We look at 6 crystals of space group P4/mmm. Their density and volume per atom were calculated with PBE. The code was the unnamed code. The mean atomic mass is not a calculated result. It follows from the formula.

| crystal | density (g/cm³) | mean atomic mass (u) | volume per atom (Å³) |
|---|---|---|---|
| Rb | 1.352 | 85.5 | 104.94 |
| RbY2S2 | 2.481 | 65.5 | 43.83 |
| SrMg6Mo | 2.915 | 41.2 | 23.46 |
| ScAl3P2 | 2.502 | 31.3 | 20.78 |
| ZnCdH4 | 4.629 | 30.3 | 10.87 |
| TiC | 5.013 | 29.9 | 9.92 |

The largest volume per atom in the table belongs to Rb. The smallest belongs to TiC. The order by volume per atom and the order by mean atomic mass are identical here.